The Poisson's ratio, shear modulus and transverse speed of sound of crystals of space group C2/m

The following table summarises calculated Poisson's ratio, shear modulus and transverse speed of sound for 8 crystals of space group C2/m, obtained with EAM in LAMMPS 22 Jul 2025.

\begin{tabular}{lrrr}
\hline
crystal & Poisson's ratio & shear modulus (GPa) & transverse speed of sound (km/s) \\
\hline
TaW2Mo2 & 0.300 & 122.8 & 2.842 \\
Ta2W3 & 0.307 & 114.4 & 2.502 \\
Ag3Mo5 & 0.329 & 71.6 & 2.679 \\
Co3Ni3Pt2 & 0.357 & 62.8 & 2.182 \\
Co2NiPt & 0.365 & 57.2 & 2.085 \\
NiPd & 0.369 & 44.4 & 2.062 \\
CoPd5 & 0.370 & 58.1 & 2.247 \\
TaPt5 & 0.427 & 34.7 & 1.299 \\
\hline
\end{tabular}

Sorting the crystals by shear modulus reveals a general tendency for the transverse speed of sound to be higher where the shear modulus is higher. Comparing Ta2W3 with Ag3Mo5 shows a departure from the tendency: Ta2W3 has the higher shear modulus (114.4 GPa versus 71.6 GPa) but the lower transverse speed of sound (2.502 km/s versus 2.679 km/s).

The 3 crystals that contain tantalum have a mean shear modulus of 90.6 GPa, while the mean for the remaining crystals is 58.8 GPa. At 122.8 GPa, the shear modulus of TaW2Mo2 is highest among these crystals, and at 34.7 GPa, that of TaPt5 is lowest.